# Crystals of space group P4_2/mnm compared by bulk modulus, band gap, Poisson's ratio and lattice parameter a

Listed below are bulk modulus, band gap, Poisson's ratio and lattice parameter a of 10 crystals of space group P4_2/mnm. Every value was calculated with r2SCAN using the unnamed code.

| crystal | bulk modulus (GPa) | band gap (eV) | Poisson's ratio | a (Å) |
|---|---|---|---|---|
| Ga2MoO6 | 220 | 1.0 | 0.2962 | 4.5801 |
| SiO2 | 310 | 6.5 | 0.2065 | 4.1852 |
| ZnO | 138 | 1.2 | 0.3849 | 5.5133 |
| GeO2 | 251 | 2.5 | 0.2532 | 4.4108 |
| Al2MoO6 | 234 | 1.2 | 0.2564 | 4.4866 |
| In2MoO6 | 190 | 1.3 | 0.3261 | 4.8150 |
| TiO2 | 235 | 2.2 | 0.2821 | 4.5967 |
| SnO2 | 207 | 1.8 | 0.2957 | 4.7592 |
| ZrO2 | 213 | 4.1 | 0.2995 | 4.8678 |
| MgO | 117 | 4.2 | 0.3441 | 5.4985 |

ZnO shows the highest Poisson's ratio here (0.3849), SiO2 the lowest (0.2065). The Poisson's ratio and the lattice parameter a tend to rise together: a crystal whose Poisson's ratio is higher usually has a larger lattice parameter a. Compare Ga2MoO6 with TiO2: Ga2MoO6 has the higher Poisson's ratio, 0.2962 against 0.2821, and still its lattice parameter a (4.5801 Å) is smaller than that of TiO2 (4.5967 Å). Step by step down the group, the Poisson's ratio goes up: Al2MoO6 0.2564, Ga2MoO6 0.2962, In2MoO6 0.3261.